**Defect formation energy and maximum shift of a host atom of point defects in crystals that contain silicon**

Using GPAW with PBE, defect formation energy and maximum shift of a host atom were calculated for 7 point defects in crystals that contain silicon. The table gives the results.

| crystal | crystal structure | defect | defect formation energy (eV) | max. shift of a host atom (Å) |
|---|---|---|---|---|
| SiGe | Pmma | Si-on-Ge antisite, cell of 32 atoms | 0.0 | 0.0 |
| CoSi2 | fluorite | Si vacancy, cell of 23 atoms | 2.4 | 0.0 |
| SrAl2Si2 | P-3m1 | Al vacancy, cell of 29 atoms | 2.4 | 0.1 |
| ZrVSi | P4/nmm | V vacancy, cell of 23 atoms | 2.9 | 0.0 |
| SiC | P6_3mc | C-on-Si antisite (site 1 of 2), cell of 32 atoms | 3.3 | 0.2 |
| Si7Ge | P-43m | Si vacancy (next to 1 Ge and 3 Si), cell of 31 atoms | 3.5 | 0.3 |
| Si2GeN4 | Cc | Ge vacancy, cell of 27 atoms | 7.9 | 0.1 |

Crystals with a larger maximum shift of a host atom mostly have a higher defect formation energy as well, though not in every case. Not every pair fits. The Al vacancy in SrAl2Si2 has 0.1 Å for the maximum shift of a host atom and the V vacancy in ZrVSi has 0.0 Å, but the defect formation energy of the Al vacancy in SrAl2Si2 (2.4 eV) is lower than that of the V vacancy in ZrVSi (2.9 eV).

The defects are neutral. Their energies are for atoms exchanged with the pure elements.